## Lattice parameter b and shear modulus in crystals of space group P1

The following table gives lattice parameter b and shear modulus for 12 crystals of space group P1. Each value is a calculated one. The method is Stillinger-Weber, and the program is LAMMPS 22 Jul 2025.

```
crystal,b (Å),shear modulus (GPa)
Zn2Cd3Hg5Te10,9.0249,17.0
Zn2CdHg3Te6,7.7562,17.1
Hg4TeSeS2,8.5673,19.5
Cd10Hg2Te10SeS,9.0116,20.6
Zn4Hg5Te6S3,7.4299,20.7
ZnHg2SeS2,7.0813,25.4
Zn4Cd8Te4Se5S3,8.4726,29.1
ZnCd4HgSe5S,8.4310,30.3
Cd4TeSeS2,7.4086,31.2
Zn2Cd3TeSeS3,8.2849,32.7
Zn4TeSe2S,7.7640,33.7
Zn10TeSe3S6,8.8313,33.9
```

Of all crystals here, Zn2Cd3Hg5Te10 has the largest lattice parameter b, with 9.0249 Å. At the other end is ZnHg2SeS2, with 7.0813 Å. In this set, the shear modulus does not follow the lattice parameter b in any clear way. Compare Zn2CdHg3Te6 and Zn4TeSe2S. Their lattice parameter b is almost equal, at 7.7562 Å and 7.7640 Å. Their shear modulus differs, at 17.1 GPa and 33.7 GPa.